This table holds calculated densities of states near the Fermi level for 7 crystals that contain silicon. The calculations were done in VASP at the LDA level. The calculations used structures that had first been relaxed with PBE. Unlike the other columns, the mean atomic mass is taken from the formula, not from the calculations.

```
crystal          mean atomic mass (u)  DOS within 0.2 eV of the Fermi level (states/eV per atom)
V3Si (Pm-3n)                       45                                                       1.55
CaMnSi (P4/nmm)                    41                                                       0.76
HfNbSiC (R3m)                      78                                                       0.70
HfTaSi (Fmmm)                     129                                                       0.57
VW2Si6 (C2/m)                      65                                                       0.32
TiSi2 (Cmcm)                       35                                                       0.27
MoSi2 (I4/mmm)                     51                                                       0.09
```

For this set of crystals, the density of states near the Fermi level and the mean atomic mass appear to vary independently of each other. No crystal in the table exceeds the density of states near the Fermi level of V3Si, which is 1.55 states/eV per atom, and none falls below that of MoSi2, which is 0.09 states/eV per atom.